This exercise uses calculated data for 12 iron-doped crystals. The table gives maximum atomic spin moment, distance to the site's neighbours and gap between filled and empty levels, obtained with r2SCAN in VASP 6.6.1.

| crystal | crystal structure | defect | max. spin moment of an atom (μB) | mean distance to neighbours (Å) | gap between filled and empty levels (eV) |
|---|---|---|---|---|---|
| PtSnSe4 | Imma | Fe-doped, cell of 24 atoms | 2.19 | 2.47 | 0.00 |
| CdTe | wurtzite | Fe-doped, cell of 36 atoms | 3.40 | 2.66 | 0.00 |
| Mg3BN3 | P6_3/mmc | Fe-doped, cell of 42 atoms | 3.42 | 2.10 | 0.00 |
| CdS | zinc blende | Fe-doped, cell of 32 atoms | 3.45 | 2.35 | 0.00 |
| InSb | zinc blende | Fe-doped, cell of 32 atoms | 3.51 | 2.64 | 0.08 |
| AlGa4InP6 | P3m1 | Fe-doped, cell of 36 atoms | 3.56 | 2.34 | 0.09 |
| GaInP2 | Cm | Fe-doped, cell of 32 atoms | 3.58 | 2.35 | 0.48 |
| AlGaIn2As4 | P-42m | Fe-doped, cell of 32 atoms | 3.60 | 2.44 | 0.37 |
| Al3As2P | P3m1 | Fe-doped, cell of 24 atoms | 3.63 | 2.41 | 0.32 |
| NiF2 | rutile | Fe-doped, cell of 24 atoms | 3.69 | 2.05 | 0.55 |
| MnAl2O4 | spinel | Fe-doped, cell of 28 atoms | 4.45 | 1.98 | 0.66 |
| MnF2 | P4_2/mnm | Fe-doped, cell of 24 atoms | 4.60 | 2.08 | 1.19 |

Next we compare the distance to the site's neighbours with the maximum atomic spin moment. Crystals with a larger distance to the site's neighbours mostly have a smaller maximum atomic spin moment. An example against the trend is Fe-doped AlGaIn2As4 compared with Fe-doped Mg3BN3. With 2.44 Å against 2.10 Å, Fe-doped AlGaIn2As4 has the larger distance to the site's neighbours. Its maximum atomic spin moment, however, is larger: 3.60 μB against 3.42 μB. The distance to the site's neighbours ranges from 1.98 Å for Fe-doped MnAl2O4 to 2.66 Å for Fe-doped CdTe. So Fe-doped CdTe has the largest value, and Fe-doped MnAl2O4 has the smallest.